**Calculated defect formation energy and density of states near the Fermi level for point defects in crystals that contain silver**

Listed below are 11 point defects in crystals that contain silver with their defect formation energy and density of states near the Fermi level. All values were calculated with PBE in the unnamed code.

| crystal | crystal structure | defect | defect formation energy (eV) | DOS within 0.4 eV of the Fermi level (states/eV per atom) |
|---|---|---|---|---|
| Ta2Ag | Cmmm | Ta vacancy (14-fold site), cell of 35 atoms | 2.30 | 0.933 |
| CuAg5Sn2 | Pmm2 | Sn vacancy (site 1 of 2), cell of 31 atoms | 1.11 | 0.304 |
| Ni3Cu2AgSn2 | Cmmm | Sn-on-Cu antisite (next to 8 Ni and 4 Sn), cell of 32 atoms | 1.00 | 0.495 |
| CuAgAu3Sn3 | Pm | Au vacancy (site 3 of 3), cell of 31 atoms | 0.87 | 0.441 |
| AlAgTe2 | R-3m | Ag-on-Al antisite, cell of 52 atoms | 0.81 | 0.376 |
| AlAg | R-3m | Al vacancy, cell of 31 atoms | 0.59 | 0.355 |
| AgAu7 | Fm-3m | Ag vacancy, cell of 31 atoms | 0.55 | 0.290 |
| Ag6SnSb | Pmm2 | Ag vacancy (site 1 of 4), cell of 31 atoms | 0.23 | 0.288 |
| Ga4FeAgSe8 | C2 | Fe interstitial, cell of 29 atoms | 0.07 | 0.297 |
| AlCu3Ag3Sn | Pm | Al-on-Cu antisite (site 3 of 3), cell of 32 atoms | -0.11 | 0.274 |
| Ag2F | CdI2 type | Ag vacancy, cell of 26 atoms | -0.49 | 0.118 |

The density of states near the Fermi level and the defect formation energy broadly rise together: the crystals with a higher density of states near the Fermi level mostly have a higher defect formation energy. An exception is seen with the Au vacancy in CuAgAu3Sn3 and the Sn vacancy in CuAg5Sn2: the Au vacancy in CuAgAu3Sn3 has the higher density of states near the Fermi level (0.441 states/eV per atom against 0.304 states/eV per atom), yet its defect formation energy (0.87 eV) is lower than that of the Sn vacancy in CuAg5Sn2 (1.11 eV). The highest density of states near the Fermi level in the table is found for the Ta vacancy in Ta2Ag (0.933 states/eV per atom), and the lowest for the Ag vacancy in Ag2F (0.118 states/eV per atom).